Listed below are 7 crystals of space group C2/m that contain silicon together with their band gaps. The values come from TPSS calculations performed in VASP 6.6.1. The crystal structures used here had previously been relaxed with PBEsol. The mean atomic mass is not a calculated result but follows directly from the chemical formula.

\begin{tabular}{lrr}
\hline
crystal & mean atomic mass (u) & band gap (eV) \\
\hline
SiO2 & 20.03 & 5.439 \\
MgSiO3 & 20.08 & 4.700 \\
Si & 28.09 & 0.342 \\
Y2Si2O7 & 31.45 & 5.230 \\
In2Si2O7 & 36.16 & 3.119 \\
Si3Ge2 & 45.90 & 0.433 \\
WMoSi4 & 65.36 & 0.000 \\
\hline
\end{tabular}

The band gap is largest for SiO2 and smallest for WMoSi4, with values of 5.439 eV and 0.000 eV respectively. A larger band gap usually goes with a lower mean atomic mass in this table. A case that does not fit is the comparison of In2Si2O7 (band gap 3.119 eV, mean atomic mass 36.16 u) with Si (band gap 0.342 eV, mean atomic mass 28.09 u), where the larger band gap is accompanied by a higher mean atomic mass. Of the crystals in the table, 4 contain oxygen. Their mean band gap is 4.622 eV, while that of the rest is 0.258 eV.